The table lists the gap between filled and empty levels and maximum atomic spin moment of 6 point defects in crystals that contain aluminium, calculated with revPBE+D3(BJ) in CP2K. Before these calculations, the crystal structures were relaxed with PBE.

| crystal | crystal structure | defect | gap between filled and empty levels (eV) | max. spin moment of an atom (μB) |
|---|---|---|---|---|
| Al2In3P5 | R3m | P vacancy (site 3 of 5), cell of 29 atoms | 0.00 | 0.3 |
| Al6SbAs5 | P3m1 | Al vacancy (site 4 of 6), cell of 35 atoms | 0.00 | 0.2 |
| AlGa2N3 | I-4m2 | N vacancy (next to 4 Ga), cell of 29 atoms | 0.03 | 0.2 |
| Al5GaN6 | R3 | Al vacancy (site 1 of 3), cell of 47 atoms | 0.69 | 0.7 |
| Al3InN4 | P-43m | N interstitial, cell of 33 atoms | 0.85 | 0.4 |
| Mg3AlGaO6 | R3m | N-doped, cell of 44 atoms | 1.15 | 0.8 |

The 3 crystals that contain gallium have a mean maximum atomic spin moment of 0.6 μB, the others one of 0.3 μB. Crystals with a larger gap between filled and empty levels mostly have a larger maximum atomic spin moment. Compare the N vacancy in AlGa2N3 and the P vacancy in Al2In3P5: the N vacancy in AlGa2N3 has the larger gap between filled and empty levels (0.03 eV, 0.00 eV), but the smaller maximum atomic spin moment (0.2 μB, 0.3 μB).